## Volume per atom and band gap of crystals of space group Pmn2_1 that contain sulfur

This entry lists 9 crystals of space group Pmn2_1 that contain sulfur together with their volume per atom and band gap, which I obtained from rev-vdW-DF2 calculations in VASP.

\begin{tabular}{lrr}
\hline
crystal & volume per atom (Å³) & band gap (eV) \\
\hline
MoSO6 & 13.711 & 0.000 \\
Re2TeS3 & 19.565 & 0.000 \\
W2Se3S & 19.993 & 0.942 \\
SiSnS2F2 & 20.481 & 1.149 \\
ReMoTe2S2 & 21.524 & 0.000 \\
GeSnSeS & 23.973 & 0.767 \\
PbSe4S & 26.177 & 0.000 \\
MgSnTeS & 26.872 & 0.688 \\
CaSe4S & 33.217 & 0.440 \\
\hline
\end{tabular}

There is no clear tendency linking the volume per atom to the band gap among these crystals. Averaged over the 4 crystals that contain selenium, the volume per atom is 25.840 Å³. For the rest it is 20.431 Å³. The volume per atom ranges from 13.711 Å³ for MoSO6 to 33.217 Å³ for CaSe4S.